# Calculated lattice thermal conductivity at 300 K and estimated Vickers hardness of crystals of space group I-4m2

Below are lattice thermal conductivity at 300 K and estimated Vickers hardness of 11 crystals of space group I-4m2, all computed with PET-MAD-S 1.6 in UPET.

| crystal | lattice thermal conductivity at 300 K (W/(m K)) | estimated Vickers hardness (GPa) |
|---|---|---|
| GaIn2SbAs2 | 9.7 | 4.09 |
| GaIn2As2P | 22.4 | 4.70 |
| Al2GaSb2As | 25.9 | 4.87 |
| Ga2InAsP2 | 30.0 | 5.87 |
| Al3Sb2As | 34.2 | 4.82 |
| Al2GaAs2P | 35.5 | 6.34 |
| GaIn2P3 | 41.3 | 5.62 |
| Al2GaAsP2 | 45.4 | 6.87 |
| AlIn2N3 | 76.7 | 11.62 |
| AlGa2N3 | 119.5 | 17.77 |
| AlB2N3 | 200.3 | 34.75 |

- Crystals with a higher lattice thermal conductivity at 300 K mostly have a higher estimated Vickers hardness as well.
- Against this tendency, the lattice thermal conductivity at 300 K of Al3Sb2As exceeds that of Al2GaSb2As (34.2 W/(m K) against 25.9 W/(m K)), while its estimated Vickers hardness is lower: 4.82 GPa against 4.87 GPa.
- For the 3 crystals that contain nitrogen, the mean lattice thermal conductivity at 300 K comes to 132.2 W/(m K). The remaining crystals give 30.6 W/(m K).
- Of all entries, AlB2N3 has the highest lattice thermal conductivity at 300 K (200.3 W/(m K)) and GaIn2SbAs2 the lowest (9.7 W/(m K)).